The table that follows reports the defect formation energy and gap between filled and empty levels of 13 point defects in crystals that contain sulfur, each calculated with PBE+D3(BJ) in VASP.

```
crystal    crystal structure                                                                        defect  defect formation energy (eV)  gap between filled and empty levels (eV)
Mo4Se3S5                P3m1                              S-on-Mo antisite (site 4 of 4), cell of 36 atoms                           5.6                                      0.00
MoS2                P6_3/mmc   S interstitial, +0.75% biaxial strain in the (0001) plane, cell of 25 atoms                           4.2                                      0.36
WMoTeS3                 P3m1                                     S vacancy (site 6 of 6), cell of 47 atoms                           3.5                                      0.00
WMo3Se2S6                 Cm                                     S vacancy (site 5 of 6), cell of 23 atoms                           3.3                                      0.09
SnS2               CdI2 type  S-on-Sn antisite, −2.4% biaxial strain in the (0001) plane, cell of 27 atoms                           3.3                                      1.34
Ga8Se7S                 P3m1                                    Se vacancy (site 4 of 7), cell of 47 atoms                           2.8                                      0.37
WMoS4                  P-6m2                                              W interstitial, cell of 25 atoms                           2.7                                      0.00
Sb4Se3SI4                 Pm                                    Sb vacancy (site 2 of 4), cell of 23 atoms                           2.6                                      0.00
WMo3S8                  Pmm2                                             Mo interstitial, cell of 25 atoms                           2.2                                      0.00
InS                      R3m                                    In vacancy (site 2 of 2), cell of 27 atoms                           1.6                                      0.00
BiSb3Te5S                 Cm                                    Te vacancy (site 2 of 5), cell of 29 atoms                           1.6                                      0.15
Bi2SO5                  Aem2                                              O interstitial, cell of 33 atoms                           0.9                                      2.03
PtSnSe2S2                 Pm                                           Sn-on-Pt antisite, cell of 24 atoms                           0.0                                      0.28
```

The highest defect formation energy in the table belongs to the S-on-Mo antisite in Mo4Se3S5 (5.6 eV), and the lowest belongs to the Sn-on-Pt antisite in PtSnSe2S2 (0.0 eV). Sorting the crystals by defect formation energy brings no visible order to their gap between filled and empty levels. The 6 crystals that contain molybdenum have a mean defect formation energy of 3.6 eV, while the others average 1.8 eV.

The defects are neutral, and their energies refer to atoms exchanged with the pure elements.